### Crystals that contain indium: band gap, density and volume per atom

The following table contains the band gap, density and volume per atom of 8 crystals that contain indium. None of the values are measured. They were obtained from calculations with PBE+U in the unnamed plane-wave code. While the other quantities were calculated, the mean atomic mass is obtained simply from the formula.

```
crystal              band gap (eV)  density (g/cm³)  volume per atom (Å³)  mean atomic mass (u)
GaInCu2O4 (P-3m1)              0.8            6.055                  12.9                    47
InGaZnO4 (Imma)                1.5            6.194                  12.0                    45
MnInO3 (P6_3/mmc)              0.0            5.901                  12.3                    44
Zn2AlGa2InO8 (C2/m)            2.1            5.746                  11.1                    39
LiInO2 (R-3m)                  2.2            5.649                  11.3                    38
AlInCu2O4 (P-3m1)              1.4            5.607                  12.3                    42
Li3In2CoO6 (C2/m)              2.9            5.414                  10.4                    34
Li3InCo2O6 (C2/m)              2.6            5.198                   9.3                    29
```

In this set, InGaZnO4 stands at the top in density, with 6.194 g/cm³, and Li3InCo2O6 at the bottom, with 5.198 g/cm³. Crystals with a higher density tend to have a higher mean atomic mass as well, although the relation is not strict. A case that does not fit is that of InGaZnO4 and GaInCu2O4. The density is 6.194 g/cm³ for InGaZnO4 and 6.055 g/cm³ for GaInCu2O4, and the mean atomic mass is 45 u and 47 u, so the crystal with the higher density here has the lower mean atomic mass. The density of a crystal equals the mean atomic mass divided by the volume per atom. With the mass in u and the volume in Å³, multiplying by 1.6605 gives the density in g/cm³.